### Band gap, electron affinity and ionisation energy for a set of films that contain aluminium

Table contents: band gap, electron affinity and ionisation energy of 10 films that contain aluminium, from LDA calculations performed with VASP. All structures had been relaxed with PBE prior to these calculations.

\begin{tabular}{lrrrrr}
\hline
crystal & crystal structure & film & band gap (eV) & electron affinity (eV) & ionisation energy (eV) \\
\hline
KAlMo2O8(10-10) & P-3m1 & 9.7 Å & 0.59 & 6.080 & 6.67 \\
AlH3(010) & Pnnm & 3.7 Å & 2.97 & 3.267 & 6.24 \\
AlN(11-20) & wurtzite & 6.3 Å & 2.74 & 3.389 & 6.13 \\
GaAlN2(11-20) & P3m1 & 7.9 Å & 1.99 & 4.013 & 6.00 \\
AlB2N3(100) & Imm2 & 6.8 Å & 2.15 & 3.674 & 5.83 \\
Al2AsP(11-20) & R3m & 11.9 Å & 1.05 & 4.613 & 5.66 \\
GaAlAs2(11-20) & R3m & 4.1 Å & 1.67 & 3.974 & 5.64 \\
Al3GaInAs5(11-20) & R3m & 6.2 Å & 0.35 & 5.068 & 5.42 \\
AlBAs2(110) & C2/m & 3.5 Å & 0.22 & 4.841 & 5.06 \\
YScAlN3(100) & C2/m & 9.6 Å & 0.85 & 2.657 & 3.51 \\
\hline
\end{tabular}

The electron affinity ranges from 2.657 eV for YScAlN3(100) to 6.080 eV for KAlMo2O8(10-10). The data show a general trend of band gap falling with increasing electron affinity. For GaAlN2(11-20) and YScAlN3(100) the trend does not hold: GaAlN2(11-20) has the larger electron affinity (4.013 eV, 2.657 eV for YScAlN3(100)), and its band gap of 1.99 eV is larger than the 0.85 eV of YScAlN3(100). Crystals that contain nitrogen (4 in total) show a mean electron affinity of 3.433 eV, compared with 4.641 eV for the others.